## Crystals that contain boron: density, minimum optical phonon frequency, longitudinal speed of sound and Poisson's ratio

For 13 crystals that contain boron we have calculated the density, minimum optical phonon frequency, longitudinal speed of sound and Poisson's ratio with MACE-MPA-0, using MACE 0.3.16, and the results are collected in the following table.

```
crystal              density (g/cm³)  min. optical phonon at Γ (cm⁻¹)  longitudinal speed of sound (km/s)  Poisson's ratio
Li3InB (Pm-3m)                  2.98                             -123                               4.114           0.2604
Mg3B2Se6 (Pnnm)                 3.89                               48                               4.361           0.3000
InBP2 (P-4m2)                   4.33                               99                               5.056           0.3708
FePd3B4 (Cm)                    8.49                               38                               5.521           0.3834
HfTaB2 (P4/mmm)                12.02                              112                               5.822           0.2412
BaSrLi8B4O12 (Cmmm)             2.85                               72                               6.077           0.3030
LaScB2O6 (R-3)                  4.16                               74                               6.768           0.3366
FeMoB (P-62m)                   8.78                              135                               6.960           0.2974
ZrZnB2O6 (R-3)                  4.40                              140                               7.035           0.3052
TiVB2 (P4/mmm)                  4.69                              198                               9.561           0.2491
Mg2FeB6 (C2/m)                  3.54                              135                               9.888           0.2388
AlB2 (P6/mmm)                   3.20                              245                              10.300           0.3688
B6PN5 (Cm)                      3.31                              290                              12.822           0.2416
```

Of all the crystals in the table, B6PN5 has the highest minimum optical phonon frequency, 290 cm⁻¹, and Li3InB the lowest, -123 cm⁻¹. Crystals with a higher minimum optical phonon frequency tend to have a higher longitudinal speed of sound as well, though the rule is not without exceptions. One departure from the rule is found in InBP2, whose minimum optical phonon frequency of 99 cm⁻¹ is higher than the 72 cm⁻¹ of BaSrLi8B4O12, while its longitudinal speed of sound of 5.056 km/s is lower than the 6.077 km/s of BaSrLi8B4O12. The reader should read any negative entry in the table as an imaginary frequency, and an imaginary frequency means that the structure, as given, is not stable.